# Calculated change in volume per atom, distance to the site's neighbours and substitution energy for point defects in crystals that contain tin

We consider 16 point defects in crystals that contain tin. Their change in volume per atom, distance to the site's neighbours and substitution energy were calculated with CP2K 2026.2 at the LDA level and are listed below.

| crystal | crystal structure | defect | change in volume (%) | mean distance to neighbours (Å) | substitution energy (eV) |
|---|---|---|---|---|---|
| ZnSnP2 | I-42d | N-doped, cell of 32 atoms | -3.1 | 2.105 | 0.7 |
| NiSnSb2 | R3m | Fe-doped, cell of 28 atoms | -1.6 | 2.435 | 1.0 |
| Sn3Te2Se | P-3m1 | As-doped, cell of 24 atoms | -1.1 | 2.892 | 0.7 |
| Sn3TeSe2 | P-3m1 | Sb-doped, cell of 24 atoms | -0.9 | 3.016 | 0.7 |
| Si5Sn2 | R3m | Sb-doped, cell of 42 atoms | -0.1 | 2.564 | 0.6 |
| Si3Ge3Sn2 | P3m1 | Mn-doped, cell of 32 atoms | 0.0 | 2.400 | 1.7 |
| In2SnBi2 | C2/m | Tl-doped, cell of 30 atoms | 0.3 | 3.122 | 0.0 |
| Si7Sn | Amm2 | Bi-doped, cell of 32 atoms | 0.3 | 2.599 | 1.0 |
| TiSnSe4 | P2/m | Sb-doped, cell of 24 atoms | 0.4 | 2.737 | 0.3 |
| MgSnTeS | R3m | Se-doped, cell of 52 atoms | 0.4 | 2.741 | 0.3 |
| GeSn | Imm2 | As-doped, cell of 30 atoms | 0.6 | 2.605 | 0.2 |
| Si5Sn | P3m1 | Mg-doped, cell of 24 atoms | 2.1 | 2.606 | 1.5 |
| GeSn3O8 | P2 | Sb-doped, cell of 24 atoms | 2.4 | 2.055 | 2.2 |
| Sn2TeSeS2 | P3m1 | Bi-doped, −2% biaxial strain in the (0001) plane, cell of 24 atoms | 2.8 | 2.930 | 0.0 |
| SnO2 | I4_1/amd | Bi-doped, cell of 30 atoms | 3.1 | 2.176 | 3.2 |
| Si3SnO8 | P2/m | Sb-doped, cell of 48 atoms | 4.0 | 2.064 | 7.1 |

Although the distance to the site's neighbours is almost equal for Sb-doped GeSn3O8 (2.055 Å) and Sb-doped Si3SnO8 (2.064 Å), the substitution energy differs markedly, at 2.2 eV against 7.1 eV. In general, a larger distance to the site's neighbours goes together with a lower substitution energy. Compare Sb-doped Sn3TeSe2 with As-doped GeSn. The distance to the site's neighbours is larger for Sb-doped Sn3TeSe2 (3.016 Å, against 2.605 Å), while the substitution energy of Sb-doped Sn3TeSe2 is higher (0.7 eV, against 0.2 eV). Here the defects are neutral, and the energies are for atoms exchanged with the pure elements.